**Crystals with the wurtzite structure: minimum direct gaps**

Here we consider 18 crystals with the wurtzite structure and report their minimum direct gaps, which were calculated at the WC level with FLEUR. The geometries were taken from an earlier relaxation with r2SCAN. The column for mean atomic mass is derived from the chemical formula rather than from the calculations.

| crystal | minimum direct gap (eV) | mean atomic mass (u) |
|---|---|---|
| ZnSe | 1.176 | 72 |
| BeO | 7.547 | 13 |
| AlAs | 1.712 | 51 |
| MgO | 3.427 | 20 |
| SnC | 0.872 | 65 |
| CdS | 1.006 | 72 |
| LiI | 4.284 | 67 |
| GaP | 1.267 | 50 |
| AlP | 2.338 | 29 |
| ZnTe | 1.123 | 96 |
| CdSe | 0.452 | 96 |
| InP | 0.525 | 73 |
| SiC | 3.889 | 20 |
| GaAs | 0.346 | 72 |
| AlN | 4.183 | 20 |
| ZnS | 2.054 | 49 |
| SiGe | 0.399 | 50 |
| GaN | 1.832 | 42 |

On the whole, the minimum direct gap is smaller where the mean atomic mass is higher, although the trend is not strict. Among the departures from this tendency is LiI. Its mean atomic mass of 67 u exceeds the 42 u of GaN, whereas its minimum direct gap (4.284 eV) is larger than the 1.832 eV found for GaN. Another exception is found in ZnSe and SiGe. Here ZnSe has the higher mean atomic mass, 72 u against 50 u for SiGe, while its minimum direct gap of 1.176 eV is larger than that of SiGe, which is 0.399 eV.